The table below gives transverse speed of sound, bulk modulus, density and longitudinal speed of sound for 14 crystals that contain titanium, calculated with PET-OMAD-S using UPET.

```
crystal               transverse speed of sound (km/s)  bulk modulus (GPa)  density (g/cm³)  longitudinal speed of sound (km/s)
TiNb7N8 (Cmmm)                                    4.07               306.7             8.11                                7.74
TiWN2 (P-6m2)                                     4.33               303.2            11.06                                7.24
HfTiWN3 (P3m1)                                    2.81               288.8            12.23                                5.84
Ti2VCN2 (P-3m1)                                   5.43               278.7             5.63                                9.42
Hf2TiNb3N6 (P3m1)                                 3.87               278.3            10.02                                6.91
TiSi3O8 (Cmmm)                                    6.37               266.6             4.25                               10.81
HfTi2TaN4 (P3m1)                                  3.72               263.2            10.51                                6.60
Ti3VCN (Imm2)                                     4.50               170.2             5.02                                7.81
Ti2NbMoSi4 (Pmm2)                                 3.48               161.2             5.62                                6.69
Ti3WSi5Ge3 (P2)                                   4.01               148.1             6.66                                6.61
TiPtSiGe (Pm)                                     2.35               145.7             9.09                                4.84
Hf4TiTaNb2Si8 (Cmmm)                              2.30               144.8             8.67                                4.88
TiS (WC type)                                     4.86               142.4             4.64                                7.89
ZrTiGe2 (P-6m2)                                   3.05               118.7             6.42                                5.56
```

Across the table, a higher longitudinal speed of sound tends to go with a higher transverse speed of sound. TiNb7N8 and TiWN2 are an example where the tendency fails: the longitudinal speed of sound of TiNb7N8 is higher (7.74 km/s against 7.24 km/s), and still its transverse speed of sound, 4.07 km/s, is lower than the 4.33 km/s found for TiWN2. Of the crystals listed, TiSi3O8 has the highest transverse speed of sound (6.37 km/s) and Hf4TiTaNb2Si8 the lowest (2.30 km/s). The 4 crystals that contain hafnium have a mean transverse speed of sound of 3.17 km/s. The others have a mean of 4.25 km/s.